### Point defects in crystals that contain copper: maximum shift of a host atom and outward shift of the neighbours

The 14 point defects in crystals that contain copper in the table below are compared by their maximum shift of a host atom and outward shift of the neighbours. Every entry is a calculated value, obtained with MACE-MPA-0+D3(BJ) as implemented in MACE 0.3.16.

```
crystal	crystal structure	defect	max. shift of a host atom (Å)	mean outward shift of neighbours (Å)
LiCu3O2	R-3m	Li vacancy, cell of 23 atoms	0.13	-0.13
CdCu2GeTe4	C2	Te vacancy (site 1 of 2), +0.75% biaxial strain in the (110) plane, cell of 31 atoms	0.77	0.35
Cu2SO4	Fddd	S-on-Cu antisite, cell of 28 atoms	0.70	0.20
MgCuO3	R-3	O vacancy, cell of 39 atoms	0.27	0.07
In2CuAgSe4	I-4	Cu-on-Ag antisite, cell of 32 atoms	0.18	-0.18
GaInCu2O4	P-3m1	In vacancy, cell of 31 atoms	0.09	0.09
AlGaCu2S4	I-4	Cu-on-Ga antisite, cell of 32 atoms	0.08	-0.03
InCu7O4	C2/m	O vacancy (3-fold site), cell of 23 atoms	0.53	-0.23
Ga2CuAgSe4	I-4	Ag vacancy, cell of 31 atoms	0.25	-0.25
La3CuGeSe7	P6_3	Se vacancy (site 3 of 3), cell of 23 atoms	0.40	-0.39
CuScO2	P6_3/mmc	Cu vacancy, cell of 31 atoms	0.06	0.06
Li2CuO2	Immm	Li-on-Cu antisite, cell of 25 atoms	0.08	0.04
TiCdCu2S4	I-42m	Cd-on-Cu antisite, cell of 32 atoms	0.21	0.21
AlGaCu2O4	P-3m1	Ga-on-Al antisite, cell of 32 atoms	0.06	0.06
```

Those 4 crystals that contain gallium average 0.12 Å in maximum shift of a host atom, while the remaining ones average 0.33 Å. No consistent connection between maximum shift of a host atom and outward shift of the neighbours can be read from these values.